This brief covers 16 films with (11-20) faces. The band gap, ionisation energy and electron affinity in the table come from my LDA calculations in SIESTA. I used structures that had already been relaxed with PBE.

| crystal | crystal structure | film | band gap (eV) | ionisation energy (eV) | electron affinity (eV) |
|---|---|---|---|---|---|
| Zn3Cd2SeS4(11-20) | R3m | 8.0 Å | 2.063 | 6.3 | 4.268 |
| LiNbS3(11-20) | R3c | 6.3 Å | 1.044 | 6.2 | 5.161 |
| Sr3Ca2PbCl12(11-20) | – | 8 Å, Ca at the surface | 3.691 | 6.1 | 2.413 |
| MgCdTe2(11-20) | P3m1 | 4.6 Å | 2.694 | 5.9 | 3.233 |
| ZnTe(11-20) | wurtzite | 6.5 Å | 2.256 | 5.7 | 3.461 |
| CaCN2(11-20) | R-3m | 3.7 Å | 3.798 | 5.5 | 1.741 |
| AlGa2In2As5(11-20) | R3m | 4.2 Å | 1.650 | 5.5 | 3.807 |
| Zn2Hg3Te3Se2(11-20) | R3m | 6.7 Å | 1.234 | 5.4 | 4.170 |
| In3As2P(11-20) | P3m1 | 4.3 Å | 1.651 | 5.4 | 3.732 |
| InAlSb2(11-20) | R3m | 4.5 Å | 1.232 | 5.1 | 3.833 |
| Si2Ge3Sn(11-20) | P3m1 | 6.2 Å, H-capped | 1.335 | 4.8 | 3.459 |
| AlGaInSb3(11-20) | P3m1 | 9.0 Å | 0.769 | 4.8 | 3.997 |
| Ga3InSb4(11-20) | R3m | 11.2 Å | 0.441 | 4.6 | 4.186 |
| Ge(11-20) | R-3 | 12.5 Å, H-capped | 0.234 | 4.4 | 4.191 |
| ZrCdSeC(11-20) | P3m1 | 4.0 Å | 1.179 | 4.2 | 3.007 |
| NaS(11-20) | P6_3/mmc | 6.8 Å | 1.134 | 4.0 | 2.892 |

Crystals with a higher ionisation energy mostly have a larger band gap as well, though not in every case. I note an exception in LiNbS3(11-20) and In3As2P(11-20). The ionisation energy is 6.2 eV for LiNbS3(11-20) and 5.4 eV for In3As2P(11-20), and the band gap is 1.044 eV and 1.651 eV, so the band gap of LiNbS3(11-20) is smaller. The 3 crystals that contain zinc have a mean ionisation energy of 5.8 eV. The others average 5.1 eV. Zn3Cd2SeS4(11-20) has the highest ionisation energy here (6.3 eV), while NaS(11-20) has the lowest (4.0 eV).